## A table of band gaps for crystals of space group P6_3/mmc

For this table we took 12 crystals of space group P6_3/mmc and ran SCAN calculations in GPAW 26.7.0 to get their band gaps. All the crystal structures had been relaxed beforehand with PBE, and those were the structures the calculations used. Unlike the other columns, the mean atomic mass needed no calculation, since the formula fixed it.

| crystal | band gap (eV) | mean atomic mass (u) |
|---|---|---|
| MgO | 3.907 | 20 |
| AlN | 3.796 | 20 |
| YAuO2 | 2.920 | 79 |
| CuScO2 | 2.595 | 35 |
| AlCuO2 | 2.087 | 31 |
| NaNbO2 | 1.600 | 37 |
| GaCuO2 | 0.979 | 41 |
| NaNbS2 | 0.800 | 45 |
| NaNbSe2 | 0.701 | 68 |
| InCuO2 | 0.444 | 53 |
| Sn | 0.000 | 119 |
| FeGe | 0.000 | 64 |

When we lined up mean atomic mass against band gap, the crystals with a higher mean atomic mass mostly had a smaller band gap, though not in every case. YAuO2 and GaCuO2 were among the cases that broke the trend. With 79 u, YAuO2 had a mean atomic mass that was higher than the 41 u of GaCuO2, and still its band gap of 2.920 eV was larger than the 0.979 eV of GaCuO2. Down the group, AlCuO2 2.087 eV, GaCuO2 0.979 eV, InCuO2 0.444 eV, each step gave a smaller value of band gap than the one before.